# Crystals that contain aluminium: effective electron mass, band gap and effective hole mass

Here we look at 9 crystals that contain aluminium. Their effective electron mass, band gap and effective hole mass were calculated with r2SCAN, using Quantum ESPRESSO, and are given in the table. For the crystal structures we relied on a previous relaxation done with PBEsol.

```
crystal                   electron mass (mₑ)  band gap (eV)  hole mass (mₑ)
AlP (zinc blende)                       0.32           1.90            0.36
MgAl2C2 (P-3m1)                         0.35           2.07            0.60
AlN (wurtzite)                          0.29           4.67            0.66
YSc3Al2N6 (Cm)                          0.67           2.50            0.66
TaAlC2 (P6_3mc)                         0.42           0.75            0.70
YAlO3 (cubic perovskite)                0.47           3.45            0.75
YAlO3 (R-3c)                            1.06           5.80            0.95
YAlN2 (P3m1)                            0.26           2.19            2.05
ScAlP2 (P3m1)                           0.77           1.99            2.12
```

The band gap and the effective electron mass do not seem to be connected in any clear way here. The band gap ranges from 0.75 eV for TaAlC2 up to 5.80 eV for YAlO3 (R-3c).